**Calculated outward shift of the neighbours, defect formation energy and maximum shift of a host atom of point defects in crystals that contain aluminium**

This table holds calculated outward shift of the neighbours, defect formation energy and maximum shift of a host atom for 10 point defects in crystals that contain aluminium. The method is PET-OMAD-S, the program UPET 0.3.1.

| crystal | crystal structure | defect | mean outward shift of neighbours (Å) | defect formation energy (eV) | max. shift of a host atom (Å) |
|---|---|---|---|---|---|
| AlMoB | Cmcm | Al-on-B antisite, cell of 30 atoms | 0.1 | 2.74 | 0.2 |
| Al3GaAs2P2 | Cm | Al-on-Ga antisite, cell of 32 atoms | 0.0 | −0.30 | 0.0 |
| AlRu | CsCl type | Ru-on-Al antisite, cell of 32 atoms | 0.0 | 3.02 | 0.0 |
| Al6Pt3Ir | P3m1 | Pt vacancy (site 1 of 3), cell of 29 atoms | 0.0 | 3.09 | 0.1 |
| Al3Ag | Cu3Au type | Ag vacancy, cell of 31 atoms | −0.1 | 0.67 | 0.1 |
| Zr4Al3 | P6/mmm | Zr vacancy (8-fold site), cell of 27 atoms | −0.1 | 1.43 | 0.4 |
| AlGa3As2N2 | P3m1 | As vacancy (next to 3 Al and 1 Ga), cell of 31 atoms | −0.1 | 1.39 | 0.3 |
| AlGa2Sb2As | Imm2 | As-on-Sb antisite (next to 4 Ga), cell of 30 atoms | −0.1 | −0.34 | 0.1 |
| AlInSe3 | R3c | In vacancy, cell of 29 atoms | −0.2 | 3.45 | 0.3 |
| Al2Ga4P5N | C2 | Ga vacancy (next to 4 P), cell of 35 atoms | −0.3 | 3.98 | 0.6 |

The maximum shift of a host atom mostly falls as the outward shift of the neighbours rises: a larger outward shift of the neighbours tends to mean a smaller maximum shift of a host atom. The Al-on-B antisite in AlMoB and the Al-on-Ga antisite in Al3GaAs2P2 run against this: the Al-on-B antisite in AlMoB has the larger outward shift of the neighbours (0.1 Å against 0.0 Å), yet its maximum shift of a host atom is larger (0.2 Å against 0.0 Å).

The energies given are for neutral defects whose atoms come from or go to the pure elements.